# Calculated band gaps across crystals that contain oxygen

For 12 crystals that contain oxygen, the band gaps listed here were calculated with PBE, using CP2K. Structural relaxation preceded these calculations and was done with PBEsol. Mean atomic masses are taken from the formula rather than from the calculations.

<table>
<tr><th>crystal</th><th>structure</th><th>band gap (eV)</th><th>mean atomic mass (u)</th></tr>
<tr><td>CoSnO3</td><td>R-3</td><td>0.00</td><td>45</td></tr>
<tr><td>In2Ge2O7</td><td>C2/m</td><td>2.00</td><td>44</td></tr>
<tr><td>SrHf3O6</td><td>P4/mmm</td><td>0.00</td><td>72</td></tr>
<tr><td>ZrTiPb2O6</td><td>P4/mcc</td><td>2.01</td><td>65</td></tr>
<tr><td>Sr2ZrSnO6</td><td>Amm2</td><td>2.65</td><td>48</td></tr>
<tr><td>MgZn5O6</td><td>R3</td><td>1.14</td><td>37</td></tr>
<tr><td>NaTi2BiO6</td><td>R3</td><td>2.65</td><td>42</td></tr>
<tr><td>CdSnH2O4</td><td>Pm</td><td>1.07</td><td>37</td></tr>
<tr><td>TiNbSn2O6</td><td>I4mm</td><td>0.00</td><td>47</td></tr>
<tr><td>MgTiO3</td><td>R-3</td><td>3.62</td><td>24</td></tr>
<tr><td>Sr2PtTeO6</td><td>C2/m</td><td>2.06</td><td>59</td></tr>
<tr><td>RbLiTa2O6</td><td>R32</td><td>2.39</td><td>55</td></tr>
</table>

Among the 4 crystals that contain tin, the mean band gap is 0.93 eV, compared with 1.98 eV for the remaining ones. Here the mean atomic mass and the band gap appear to vary independently of each other.